The workflow computed maximum atomic spin moment and maximum gap near the Fermi level for 6 point defects in crystals that contain zinc. It used PBEsol+D3(BJ) as the method and SIESTA as the program. The results are collected in the following table. The calculations start from structures that had already been relaxed with PBE.

| crystal | crystal structure | defect | max. spin moment of an atom (μB) | max. gap near the Fermi level (eV) |
|---|---|---|---|---|
| Zn2CdTe3 | P3m1 | Zn vacancy (site 2 of 2), cell of 23 atoms | 0.0 | 0.91 |
| MgZnO2 | P3m1 | 11.1% Ag | 0.3 | 1.20 |
| Mg3Zn2CdO6 | Cm | Zn vacancy (site 1 of 2), cell of 35 atoms | 0.4 | 1.42 |
| MgZn3O4 | Pm | Zn vacancy (site 3 of 3), cell of 31 atoms | 0.3 | 1.52 |
| MgZnGe2O6 | R3 | Mg vacancy, cell of 39 atoms | 0.2 | 2.61 |
| Mg5ZnO6 | C2/m | Mg vacancy (site 2 of 3), cell of 35 atoms | 0.3 | 3.41 |

Knowing the maximum atomic spin moment of a crystal in this table says little about its maximum gap near the Fermi level. For the Zn vacancy in Mg3Zn2CdO6, the maximum atomic spin moment is 0.4 μB. No other crystal in the table reaches this value. At the other end, the Zn vacancy in Zn2CdTe3 has the smallest maximum atomic spin moment, 0.0 μB.